### Point defects in crystals that contain arsenic: distance to the site's neighbours and substitution energy

For 12 point defects in crystals that contain arsenic, the table gives distance to the site's neighbours and substitution energy as calculated with PBE in GPAW 26.7.0.

| crystal | crystal structure | defect | mean distance to neighbours (Å) | substitution energy (eV) |
|---|---|---|---|---|
| Ti2GaAs3 | P-6m2 | Cd-doped, cell of 24 atoms | 2.9137 | −0.18 |
| BAs | – | Al-doped, sheet, cell of 32 atoms | 2.3614 | 0.13 |
| ZnSnAsP | Pmm2 | Cd-doped, cell of 32 atoms | 2.5919 | 0.39 |
| In3AsP2 | P3m1 | Zn-doped, cell of 24 atoms | 2.4632 | 0.47 |
| GaInAs2 | R3m | Ge-doped, cell of 28 atoms | 2.5208 | 0.79 |
| Ga2SbAs | Pmm2 | Ge-doped, cell of 24 atoms | 2.4903 | 0.92 |
| Al3GaSb2As2 | Fmm2 | Ge-doped, cell of 32 atoms | 2.6487 | 1.02 |
| GaAlAs2 | P-4m2 | Sn-doped, +2% biaxial strain in the (001) plane, cell of 32 atoms | 2.6822 | 1.56 |
| Al5SbAs4 | I-4 | Sn-doped, cell of 40 atoms | 2.6460 | 1.57 |
| AlIn2As3 | I-4m2 | Si-doped, cell of 30 atoms | 2.4658 | 1.71 |
| AlAs | zinc blende | Ge-doped, cell of 54 atoms | 2.4747 | 1.91 |
| Al2AsP | P3m1 | Ge-doped, +1.2% biaxial strain in the (0001) plane, cell of 36 atoms | 2.4768 | 2.26 |

The distance to the site's neighbours is largest for Cd-doped Ti2GaAs3 and smallest for Al-doped BAs, at 2.9137 Å and 2.3614 Å. In this table, distance to the site's neighbours and substitution energy show no clear relation. The mean distance to the site's neighbours is 2.6511 Å among the 5 crystals that contain gallium and 2.4971 Å among the rest. The distance to the site's neighbours hardly differs between Ge-doped Ga2SbAs (2.4903 Å) and Ge-doped Al2AsP (2.4768 Å), while the substitution energy does (0.92 eV against 2.26 eV). The energies given are for neutral defects whose atoms come from or go to the pure elements.